Crystals of space group Amm2 that contain phosphorus: band gap and formation energy

Entries: 9 crystals of space group Amm2 that contain phosphorus. For each, band gap and formation energy as calculated with r2SCAN (GPAW).

```
crystal     band gap (eV)  formation energy (eV/atom)
MgSiP2O8            4.457                       -2.39
Ag5PS4Cl2           1.821                       -0.40
Rb6SbPTe8           0.679                       -0.79
In8As5P3            0.384                       -0.39
TaWMo2P4            0.000                       -0.71
TaNbWP3             0.000                       -0.86
TaNb2WP4            0.000                       -0.93
Hf2Ni8As3P          0.000                       -0.57
TaRe2WP4            0.000                       -0.43
```

Band gap versus formation energy: no discernible pattern. Of all entries, In8As5P3 has the highest formation energy and MgSiP2O8 the lowest (-0.39 eV/atom and -2.39 eV/atom).